Calculated volume per atom, effective hole mass and effective electron mass for crystals that contain cadmium

Using VASP with HSE06, the volume per atom, effective hole mass and effective electron mass of 14 crystals that contain cadmium were calculated, and they are listed in the following table.

| crystal | structure | volume per atom (Å³) | hole mass (mₑ) | electron mass (mₑ) |
|---|---|---|---|---|
| AlCdSbSe | R3m | 29.0 | 0.21 | 0.126 |
| Al2GaCd3As3Se3 | Cm | 25.5 | 0.22 | 0.102 |
| ZnCd3Te3S | Amm2 | 31.1 | 0.24 | 0.126 |
| ZnCd3Te2SeS | Pm | 29.6 | 0.25 | 0.124 |
| CdSe | zinc blende | 29.0 | 0.26 | 0.108 |
| AlCd2AuTe4 | I-42m | 32.6 | 0.27 | 0.093 |
| CdSiP2 | I-42d | 21.2 | 0.30 | 0.329 |
| MgZnCd2Te4 | Pm | 33.2 | 0.33 | 0.127 |
| AlCd2CuSe4 | I-4 | 25.2 | 0.37 | 0.134 |
| CdAg2I4 | I-42m | 40.0 | 0.62 | 0.282 |
| Cd2Cu3AgI8 | C2 | 35.7 | 0.63 | 0.273 |
| CdCuAgI4 | I-4 | 37.1 | 0.64 | 0.275 |
| InCdAgSiSe4 | I-4 | 29.0 | 0.70 | 0.397 |
| ZnAlCdAgS4 | I-4 | 21.9 | 0.71 | 0.213 |

The volume per atom ranges from 21.2 Å³ for CdSiP2 to 40.0 Å³ for CdAg2I4. No clear connection between the volume per atom and the effective hole mass can be seen in this table. Taking the 3 crystals that contain iodine separately, their mean volume per atom is 37.6 Å³, compared with 27.9 Å³ for the remaining crystals.